## Calculated shear modulus and density of crystals of four elements

For 10 crystals of four elements, the shear modulus and density were calculated with SevenNet-0+D3(BJ). The calculations were run in SevenNet 0.13.0, and the results are collected in the table below. Mean atomic masses are taken from the formula of each crystal.

| crystal | structure | shear modulus (GPa) | mean atomic mass (u) | density (g/cm³) |
|---|---|---|---|---|
| Bi2Sb2Te5Se | C2/m | 11.5 | 137.8 | 7.231 |
| Li2GePbTe4 | I-4 | 2.8 | 100.5 | 5.095 |
| Bi4S4ICl3 | Pm | 8.3 | 99.8 | 6.275 |
| GaInTeSe | R3m | 8.6 | 97.8 | 5.538 |
| Ga4TeSeS2 | P3m1 | 11.7 | 68.7 | 4.707 |
| ZrSn2PbO8 | Cmm2 | 69.6 | 55.3 | 7.041 |
| Hf2TiSnO8 | Immm | 87.9 | 54.3 | 7.497 |
| Sr2CdTeO6 | C2/m | 32.3 | 51.1 | 6.080 |
| Be2SiSnN4 | Aem2 | 107.3 | 27.6 | 4.807 |
| Ti2Si3SnO12 | P1 | 16.6 | 27.3 | 2.940 |

The shear modulus ranges from 2.8 GPa for Li2GePbTe4 to 107.3 GPa for Be2SiSnN4. The shear modulus and the mean atomic mass tend to move in opposite directions. The tendency does not hold for Hf2TiSnO8 and Ti2Si3SnO12. Of the two, Hf2TiSnO8 has the higher shear modulus, at 87.9 GPa compared with 16.6 GPa. Its mean atomic mass, however, is higher: 54.3 u compared with 27.3 u. The shear modulus hardly separates Bi2Sb2Te5Se (11.5 GPa) from Ga4TeSeS2 (11.7 GPa). The mean atomic mass does, with 137.8 u against 68.7 u.